Summary of computed distance to the site's neighbours and change in volume per atom for point defects in crystals that contain gold

Listed below are the distance to the site's neighbours and change in volume per atom of 8 point defects in crystals that contain gold, each computed at the LDA level with VASP 6.6.1.

| crystal | crystal structure | defect | mean distance to neighbours (Å) | change in volume (%) |
|---|---|---|---|---|
| Au | fcc | 12.5% In | 2.8916 | 2.51 |
| InCoCuAu | F-43m | 25% Al | 2.5157 | -1.25 |
| CsRb3Au4 | P4/mmm | 6.25% Cd | 3.7307 | 1.24 |
| AuSn | NiAs type | 12.5% Pd | 2.7504 | -1.78 |
| Au5Sn | R32 | Al-doped, cell of 24 atoms | 2.8388 | -1.60 |
| CuAu2Sn3 | Cmc2_1 | 16.7% As | 2.7383 | -1.96 |
| AgAu2Sn | P-6m2 | Bi-doped, cell of 32 atoms | 2.8682 | 0.64 |
| TiAu4 | I4/m | 16.7% Ta | 2.8352 | 0.48 |

In most cases, a larger change in volume per atom was accompanied by a larger distance to the site's neighbours. For InCoCuAu with 25% Al and AuSn with 12.5% Pd, the relation was reversed: InCoCuAu with 25% Al had the larger change in volume per atom (-1.25 %, compared with -1.78 %), yet its distance to the site's neighbours (2.5157 Å) was smaller than that of AuSn with 12.5% Pd (2.7504 Å). With 3.7307 Å, CsRb3Au4 with 6.25% Cd showed the largest distance to the site's neighbours of all entries. At the other end, the distance to the site's neighbours of InCoCuAu with 25% Al was 2.5157 Å.